### Calculated volume per atom and density of crystals that contain sulfur

The table lists the volume per atom and density of 17 crystals that contain sulfur, calculated with MACE-MPA-0 in MACE 0.3.16.

| crystal | structure | volume per atom (Å³) | density (g/cm³) |
|---|---|---|---|
| AlH3S3 | P2_12_12_1 | 14.12 | 2.12 |
| Mg6TeSeS4 | P3m1 | 25.65 | 2.59 |
| CsScSO | Pmm2 | 27.86 | 3.37 |
| AlGaCu2S4 | I-4 | 18.99 | 3.85 |
| ZnS | wurtzite | 20.27 | 3.99 |
| Li2TaNbS6 | R3 | 19.64 | 4.06 |
| LaNbS4 | C2/c | 23.79 | 4.19 |
| HfTiSn2S8 | C2/m | 22.96 | 4.34 |
| Zr2HfMoS8 | C2/m | 22.29 | 4.43 |
| CdCu2SiSeS3 | Cm | 20.51 | 4.48 |
| ZnCdSeS | P3m1 | 24.92 | 4.81 |
| Zn2CdHg2S5 | Imm2 | 23.94 | 5.58 |
| Cd2Sn2SeS3 | Pm | 23.69 | 5.58 |
| ZnHgS2 | P-4m2 | 23.39 | 5.86 |
| Cd4TeS3 | R-3m | 22.72 | 6.15 |
| Fe2GeSeS2 | Pc | 14.58 | 6.21 |
| Ni2SeS | R-3m | 14.25 | 6.65 |

The highest density in the table belongs to Ni2SeS (6.65 g/cm³), the lowest to AlH3S3 (2.12 g/cm³). Knowing the volume per atom of a crystal in this table says little about its density. Density can be written as mean atomic mass divided by volume per atom, and with units of u and Å³ the conversion factor to g/cm³ is 1.6605. A similar volume per atom does not guarantee a similar density. AlH3S3 (14.12 Å³) and Ni2SeS (14.25 Å³) are close in volume per atom, yet their density is 2.12 g/cm³ and 6.65 g/cm³. Not all of these crystals have necessarily been made. Such calculations cannot tell which can be, and some exist only on paper.